Here you find 11 films with (010) faces that contain oxygen, each with its surface energy and mean nearest-neighbour distance. These numbers come from MACE-MPA-0 calculations run in MACE.

| crystal | crystal structure | film | surface energy (J/m²) | mean nearest-neighbour distance (Å) |
|---|---|---|---|---|
| LiTaO3(010) | Cmcm | 15.0 Å | 2.660 | 1.907 |
| ScTaO4(010) | P-1 | 10.2 Å | 1.625 | 1.962 |
| ZrHfO4(010) | Pc | 5.1 Å | 1.301 | 2.025 |
| AlInO3(010) | Cc | 12.1 Å | 1.196 | 1.821 |
| TiIrO4(010) | P2_1/c | 9.7 Å | 1.135 | 1.926 |
| TiZnO3(010) | Pna2_1 | 10.2 Å | 1.058 | 1.905 |
| Sr2CuO3(010) | Immm | 6.0 Å | 1.027 | 2.140 |
| AlIn2Cu3O6(010) | C2/m | 9.5 Å | 0.991 | 1.910 |
| HfSiO4(010) | Cmmm | 6.5 Å | 0.902 | 1.828 |
| IrWO4(010) | Cmmm | 13.5 Å | 0.825 | 2.016 |
| Mg4ZnO5(010) | Immm | 4.2 Å | 0.728 | 2.124 |

For these crystals, the surface energy and the mean nearest-neighbour distance appear to be unrelated. Sr2CuO3(010) has the largest mean nearest-neighbour distance of all entries (2.140 Å), while AlInO3(010) has the smallest (1.821 Å).